Films that contain nickel: mean nearest-neighbour distance and surface energy

What follows is a table of 9 films that contain nickel. The mean nearest-neighbour distance and surface energy in it were calculated at the CHGNet 0.3.0 level with the chgnet package.

| crystal | crystal structure | film | mean nearest-neighbour distance (Å) | surface energy (J/m²) |
|---|---|---|---|---|
| Hf2NiCu(010) | Amm2 | 9.7 Å | 2.58 | 1.37 |
| NiPt(11-20) | R-3m | 9.4 Å | 2.56 | 1.46 |
| MnInNi2(110) | Heusler | 6.3 Å | 2.53 | 0.90 |
| FeNi(101) | P4/mmm | 8.2 Å | 2.48 | 1.09 |
| CoNi(001) | Fd-3m | 5.2 Å | 2.42 | 1.86 |
| MnNi2Ge(110) | Heusler | 4.1 Å | 2.41 | 0.86 |
| Mn2CoNi(110) | P4/mmm | 4.0 Å | 2.40 | 1.27 |
| Ni3IrSi2Ge2(100) | I4mm | 9.3 Å | 2.35 | 0.48 |
| La2ZnNiO6(11-20) | R-3 | 5.5 Å | 1.98 | 0.62 |

The surface energy ranges from 0.48 J/m² for Ni3IrSi2Ge2(100) up to 1.86 J/m² for CoNi(001). Looking down the columns, crystals with a larger mean nearest-neighbour distance usually also show a higher surface energy. Hf2NiCu(010) and CoNi(001) go against the trend. The mean nearest-neighbour distance is larger for Hf2NiCu(010) (2.58 Å versus 2.42 Å), but the surface energy of Hf2NiCu(010) (1.37 J/m²) is lower than that of CoNi(001) (1.86 J/m²). The mean nearest-neighbour distance hardly separates CoNi(001) (2.42 Å) from MnNi2Ge(110) (2.41 Å), but the surface energy does: 1.86 J/m² for the first and 0.86 J/m² for the second.